# Calculated minimum direct gaps for crystals that contain fluorine

For 10 crystals that contain fluorine, the table gives the minimum direct gaps as calculated with WC using FLEUR. Before these calculations, the structures had been relaxed with PBE. Unlike the other columns, the mean atomic mass follows directly from the formula.

```
crystal    structure  mean atomic mass (u)  minimum direct gap (eV)
CoF2          rutile                  32.3                      0.5
NiF2          rutile                  32.2                      1.2
TaO2F       P4_2/mmc                  58.0                      2.5
CdF2        fluorite                  50.1                      3.3
SrIF          P4/nmm                  77.8                      4.2
MgZnF4          Cmmm                  27.6                      4.8
RbF      zinc blende                  52.2                      5.2
BaF2        fluorite                  58.4                      6.9
YF3             Pnma                  36.5                      7.6
Li2HfF6        P-31m                  34.0                      7.7
```

No clear link between the minimum direct gap and the mean atomic mass appears in these data. The largest minimum direct gap is found for Li2HfF6 and the smallest for CoF2, with 7.7 eV and 0.5 eV.